Effective hole masses of crystals that contain sulfur

The table below lists the effective hole masses of 13 crystals that contain sulfur, calculated with LAK in VASP 6.6.1. The crystal structures were relaxed beforehand with PBE+D3(BJ). The mean atomic mass column is derived from the formula of each crystal, not calculated.

| crystal | structure | hole mass (mₑ) | mean atomic mass (u) |
|---|---|---|---|
| Sc2SeS2 | P-3m1 | 1.15 | 47 |
| Al4TeSeS2 | P3m1 | 0.31 | 47 |
| ZrPtS4 | P2/m | 0.57 | 69 |
| SnSeS | P3m1 | 0.78 | 77 |
| Ga2In2Se3S | R3m | 0.29 | 80 |
| HfS2 | CdI2 type | 0.69 | 81 |
| Hf4SeS7 | P3m1 | 0.67 | 85 |
| Mo2TeSe2S | R3m | 0.84 | 85 |
| In2SeS | P6_3mc | 0.32 | 85 |
| In2SeS | C2/m | 0.36 | 85 |
| In4TeSeS2 | P3m1 | 0.37 | 91 |
| WSeS | R3m | 0.64 | 98 |
| Hf4Se7S | Cm | 0.33 | 108 |

Reading down the effective hole mass column, the largest value is that of Sc2SeS2, 1.15 mₑ, and the smallest value is that of Ga2In2Se3S, 0.29 mₑ. Within this set, the mean atomic mass does not follow the effective hole mass in any clear way. The 4 crystals that contain indium have a mean effective hole mass of 0.33 mₑ. The others have a mean of 0.66 mₑ.